**Crystals of space group Pm-3n: density, longitudinal speed of sound, lattice parameter a and Debye temperature**

In this section we compare 10 crystals of space group Pm-3n. With PET-OMAD-S in UPET, we calculate their density, longitudinal speed of sound, lattice parameter a and Debye temperature, which the table lists.

```
crystal  density (g/cm³)  longitudinal speed of sound (km/s)   a (Å)  elastic Debye temperature (K)
Cr3Si              6.866                               8.124  4.4654                         705.90
V3Ge               7.200                               6.103  4.7025                         443.76
Cr3Sn              8.624                               6.338  4.7294                         478.65
GaRe3             18.153                               4.678  4.8623                         287.03
W                 19.149                               5.024  5.0336                         349.18
Ti3Sb              6.446                               4.963  5.1517                         307.31
Nb3Au             11.403                               4.699  5.1745                         284.97
Zr3Au              9.680                               4.533  5.4453                         304.60
Zr3Al              6.075                               4.875  5.4778                         306.63
Zr3Sn              7.583                               4.275  5.5596                         249.39
```

Crystals with a higher Debye temperature tend to have a higher longitudinal speed of sound as well. Zr3Au does not follow this trend. Its Debye temperature is higher than that of Nb3Au (304.60 K against 284.97 K), but its longitudinal speed of sound is lower (4.533 km/s against 4.699 km/s). For the Debye temperature, we find a mean of 286.87 K among the 3 crystals that contain zirconium and a mean of 408.11 K among the others. Of all the crystals here, Cr3Si shows the highest Debye temperature, at 705.90 K, while Zr3Sn shows the lowest Debye temperature, at 249.39 K.